Point defects in crystals that contain rhodium: change in volume per atom and density of states near the Fermi level

We calculated the change in volume per atom and density of states near the Fermi level of 7 point defects in crystals that contain rhodium. The method was r2SCAN, and the program was VASP.

```
crystal	crystal structure	defect	change in volume (%)	DOS within 0.4 eV of the Fermi level (states/eV per atom)
Pt2Rh	CdI2 type	25% Pd, +1.5% biaxial strain in the (0001) plane	0.35	1.549
Ti2Rh	I4/mcm	25% Ag	0.87	1.464
Rh	fcc	12.5% Fe	-0.64	1.083
HfRh3	Cu3Au type	Sc-doped, cell of 32 atoms	-0.05	0.826
Rh3W	P6_3/mmc	Mo-doped, cell of 24 atoms	-0.06	0.708
YRh2	cubic Laves	12.5% La	0.89	0.665
Al2Cu2Rh	R3m	12.5% Si	-0.43	0.442
```

No clear trend links the change in volume per atom to the density of states near the Fermi level here. The change in volume per atom of YRh2 with 12.5% La is the largest in this set, at 0.89 %. At the other end, Rh with 12.5% Fe has a change in volume per atom of -0.64 %.